# Crystals that contain hafnium compared by Drude plasma energy, density of states near the Fermi level and formation energy

None of the values below were measured. The Drude plasma energy, density of states near the Fermi level and formation energy of these 7 crystals that contain hafnium were calculated with PBEsol in VASP.

\begin{tabular}{lrrrr}
\hline
crystal & structure & Drude plasma energy (eV) & DOS within 0.2 eV of the Fermi level (states/eV per atom) & formation energy (eV/atom) \\
\hline
Hf3C2N & Immm & 5.744 & 0.18 & -1.4119 \\
HfTaN2 & P-3m1 & 5.361 & 0.41 & -1.3229 \\
HfTiSi3Ge & C2 & 5.325 & 0.35 & -0.5774 \\
HfVFe2 & Heusler & 4.177 & 0.95 & -0.1867 \\
HfTa3Si2 & Fmm2 & 3.876 & 0.57 & -0.6426 \\
HfCl2 & fluorite & 3.068 & 1.26 & -0.8999 \\
HfMoC & P3m1 & 2.455 & 0.67 & -0.4834 \\
\hline
\end{tabular}

By and large, the higher the density of states near the Fermi level, the lower the Drude plasma energy. Not every pair fits. With a density of states near the Fermi level of 0.41 states/eV per atom, HfTaN2 is ahead of HfTiSi3Ge at 0.35 states/eV per atom, but its Drude plasma energy of 5.361 eV is higher than the 5.325 eV of HfTiSi3Ge.